## A table of volume per atom, formation energy and density for crystals that contain niobium

The table below lists the volume per atom, formation energy and density of 12 crystals that contain niobium, all calculated with SevenNet-l3i5 in SevenNet 0.13.0.

| crystal | structure | volume per atom (Å³) | formation energy (eV/atom) | density (g/cm³) |
|---|---|---|---|---|
| Ti3NbO8 | P6_3mc | 12.171 | -2.8074 | 4.144 |
| YNbO4 | I-4m2 | 15.257 | -2.9893 | 4.459 |
| Ti3NbO8 | C2/m | 11.137 | -2.8710 | 4.529 |
| SrNbO3 | Imma | 13.582 | -2.7646 | 5.588 |
| TaNbO5 | Cm | 14.406 | -2.6853 | 5.827 |
| Sr2NbBiO6 | I4/m | 15.292 | -2.4054 | 6.223 |
| Ba3TiNb2O9 | P-3m1 | 13.957 | -2.8764 | 6.263 |
| Rb2TaNbO6 | Pmm2 | 14.098 | -2.4672 | 6.370 |
| TiNb | Cmmm | 17.670 | 0.0078 | 6.615 |
| LuNbO4 | Cmmm | 13.128 | -3.0204 | 6.996 |
| Nb3Sb | Pm-3n | 18.739 | -0.2703 | 8.872 |
| NbVW2 | P2/m | 15.936 | -0.0392 | 13.326 |

Looking down the column, TiNb has the highest formation energy in the table (0.0078 eV/atom), while LuNbO4 has the lowest (-3.0204 eV/atom). Next, compare volume per atom and formation energy. In this table, a larger volume per atom usually goes along with a higher formation energy. Looking closely, YNbO4 and SrNbO3 do not fit the pattern. The volume per atom is 15.257 Å³ for YNbO4 and 13.582 Å³ for SrNbO3, while the formation energy is -2.9893 eV/atom for YNbO4 and -2.7646 eV/atom for SrNbO3, so the formation energy of YNbO4 is lower.